## Crystals that contain palladium: density of states near the Fermi level and Fermi velocity

This entry collects the density of states near the Fermi level and Fermi velocity of 15 crystals that contain palladium. The values are results of WC calculations performed with GPAW 26.7.0. All structures used here were first relaxed with PBEsol. Unlike the other columns, the mean atomic mass requires no calculation, being fixed by the formula.

| crystal | structure | DOS within 0.2 eV of the Fermi level (states/eV per atom) | mean atomic mass (u) | mean Fermi velocity (×10⁵ m/s) |
|---|---|---|---|---|
| PdPtTe2 | Pmmm | 0.19 | 139 | 5.227 |
| Au3Pd | Cu3Au type | 0.35 | 174 | 9.056 |
| Cu3Pd | Cu3Au type | 0.38 | 74 | 6.916 |
| CdAuPdPt | P2/m | 0.49 | 153 | 5.876 |
| PdPtTe2 | P-3m1 | 0.51 | 139 | 5.791 |
| Fe2PdPt | Pmmm | 0.64 | 103 | 4.438 |
| CoPdSeO | R3m | 0.66 | 65 | 2.076 |
| FePd2Pt | Heusler | 0.82 | 116 | 3.018 |
| MnCoNiPd | Pmm2 | 0.89 | 70 | 2.593 |
| FeCo2Pd | P4/mmm | 0.91 | 70 | 3.448 |
| FeCoPd2 | Pmmm | 1.00 | 82 | 2.771 |
| Fe2CoPd | Pmmm | 1.02 | 69 | 2.776 |
| Co3Pd | Cu3Au type | 1.11 | 71 | 3.242 |
| Ni3Pd | Cu3Au type | 1.61 | 71 | 2.633 |
| PdPt3 | Cu3Au type | 1.73 | 173 | 3.230 |

The density of states near the Fermi level ranges from 0.19 states/eV per atom for PdPtTe2 (Pmmm) to 1.73 states/eV per atom for PdPt3. As a rule, the Fermi velocity and the density of states near the Fermi level move in opposite directions in this table, although individual crystals may depart from this. An exception is found in Co3Pd and CoPdSeO. The Fermi velocity of Co3Pd is higher (3.242 ×10⁵ m/s against 2.076 ×10⁵ m/s), but its density of states near the Fermi level, at 1.11 states/eV per atom, is higher than that of CoPdSeO, at 0.66 states/eV per atom. Although the Fermi velocity of MnCoNiPd (2.593 ×10⁵ m/s) is close to that of Ni3Pd (2.633 ×10⁵ m/s), their densities of states near the Fermi level differ markedly: 0.89 states/eV per atom against 1.61 states/eV per atom.